The table lists 9 films with (0001) faces together with their mean nearest-neighbour distance and surface energy. All values were calculated with EAM in LAMMPS 22 Jul 2025.

| crystal | crystal structure | film | mean nearest-neighbour distance (Å) | surface energy (J/m²) |
|---|---|---|---|---|
| Al3Cu2(0001) | P-3m1 | 15.0 Å | 2.444 | 0.99 |
| Ni(0001) | hcp | 8.2 Å | 2.478 | 1.43 |
| Al3Ni2(0001) | R-3m | 9.9 Å | 2.504 | 1.20 |
| Cu(0001) | hcp | 16.6 Å | 2.538 | 1.22 |
| Ru(0001) | hcp | 6.4 Å | 2.669 | 3.03 |
| TiTa2(0001) | P-3m1 | 14.1 Å | 2.766 | 2.36 |
| Ag(0001) | hcp | 12.0 Å | 2.871 | 0.62 |
| Zr(0001) | P6/mmm | 5.2 Å | 2.993 | 1.68 |
| Mg(0001) | hcp | 12.8 Å | 3.149 | 0.36 |

The highest surface energy in the table belongs to Ru(0001), at 3.03 J/m². The lowest belongs to Mg(0001), at 0.36 J/m². Sorting by the surface energy does not put the mean nearest-neighbour distance in any clear order. The two quantities appear unrelated here.